**Crystals of space group I-42m: band gaps**

For 6 crystals of space group I-42m, the table gives the band gaps. These are calculated values, obtained with HSE06 in VASP. We did not relax the structures with the same method: that step had already been done with r2SCAN. The mean atomic mass column is read off the formula of each crystal and was not calculated.

```
crystal,mean atomic mass (u),band gap (eV)
HfSn3Se8,97.2,0.0
HfSn3S8,65.9,0.4
BeAg2SnSe4,82.4,0.7
CdCu2SiSe4,72.9,1.5
HfBeAg2S4,66.4,2.9
HfSn3O8,55.2,3.4
```

Crystals with a larger band gap mostly have a lower mean atomic mass. CdCu2SiSe4 and HfSn3S8 go against the tendency. Although the band gap of CdCu2SiSe4 is larger (1.5 eV versus 0.4 eV), its mean atomic mass is higher than that of HfSn3S8 (72.9 u versus 65.9 u). The band gap ranges from 0.0 eV for HfSn3Se8 up to 3.4 eV for HfSn3O8. The series HfSn3O8 3.4 eV, HfSn3S8 0.4 eV, HfSn3Se8 0.0 eV differs in one element only, taken from successive rows of one group. The band gap falls at every step. If we take the 3 crystals that contain selenium, their band gap averages 0.7 eV. For the rest of the table the average is 2.2 eV.